The table below collects the calculated Poisson's ratio and density of 12 crystals that contain magnesium, obtained with LDA in Quantum ESPRESSO.

| crystal | Poisson's ratio | density (g/cm³) |
|---|---|---|
| MgBe2N2 (P-3m1) | 0.15 | 3.181 |
| Mg2Ge (antifluorite) | 0.17 | 3.243 |
| Mg2Si (antifluorite) | 0.18 | 2.078 |
| MgH2 (rutile) | 0.24 | 1.500 |
| Mg3ZnO4 (R-3m) | 0.25 | 4.615 |
| K2Mg2SbP (Imma) | 0.25 | 2.894 |
| Mg2TiSiO6 (R3) | 0.27 | 3.973 |
| SrMgGe (half-Heusler) | 0.28 | 3.770 |
| MgPb2S3 (P-3m1) | 0.29 | 6.654 |
| Ba3MgO4 (Pm-3m) | 0.29 | 5.625 |
| MgCdO2 (P4/mmm) | 0.30 | 6.251 |
| MgCd2Te2Se (P3m1) | 0.35 | 5.281 |

Crystals with a higher Poisson's ratio mostly have a higher density as well. For MgH2, the Poisson's ratio of 0.24 exceeds the 0.15 of MgBe2N2, yet its density is lower, 1.500 g/cm³ against 3.181 g/cm³, contrary to the trend. On average, the density is 5.116 g/cm³ for the 4 crystals that contain oxygen, against 3.575 g/cm³ for the rest.